Calculations with LDA in VASP 6.6.1 supply the surface energy, electron affinity, mean nearest-neighbour distance and minimum direct gap of 11 films with (11-20) faces, and these values make up the table below.

| crystal | crystal structure | film | surface energy (J/m²) | electron affinity (eV) | mean nearest-neighbour distance (Å) | minimum direct gap (eV) |
|---|---|---|---|---|---|---|
| YAlO3(11-20) | P3m1 | 9.9 Å | 0.59 | 2.21 | 1.8487 | 2.86 |
| ZnS(11-20) | R3m | 7.5 Å | 0.61 | 3.67 | 2.2406 | 2.63 |
| B3SbAsP(11-20) | P3m1 | 3.4 Å | 1.17 | 4.38 | 1.9438 | 1.32 |
| In3As2N(11-20) | P3m1 | 4.0 Å | 0.40 | 4.02 | 2.3084 | 1.48 |
| K2BrCl(11-20) | R-3m | 6.6 Å | 0.33 | 1.87 | 3.0470 | 3.86 |
| Li2NbBiO6(11-20) | R-3 | 7.7 Å | 1.33 | 6.21 | 1.9160 | 1.08 |
| MgZn2O3(11-20) | P3m1 | 6.4 Å | 1.35 | 4.12 | 1.8818 | 1.84 |
| Zr2HfS6(11-20) | P-3m1 | 7.0 Å | 0.51 | 5.00 | 2.4473 | 0.83 |
| LiNbO3(11-20) | R3c | 5.1 Å | 1.22 | 3.38 | 1.8564 | 3.54 |
| YAgSe2(11-20) | P3m1 | 8.3 Å | 0.62 | 3.73 | 2.5908 | 1.68 |
| Al3GaAsP3(11-20) | R3m | 5.8 Å | 1.06 | 5.36 | 2.3396 | 0.32 |

A larger electron affinity is generally accompanied by a smaller minimum direct gap in this table. Consider, as a counterexample, Li2NbBiO6(11-20) and Zr2HfS6(11-20). The electron affinity is 6.21 eV for Li2NbBiO6(11-20) and 5.00 eV for Zr2HfS6(11-20), whereas the minimum direct gap is 1.08 eV and 0.83 eV, so the minimum direct gap of Li2NbBiO6(11-20) is larger despite its larger electron affinity. The electron affinity ranges from 1.87 eV for K2BrCl(11-20) to 6.21 eV for Li2NbBiO6(11-20).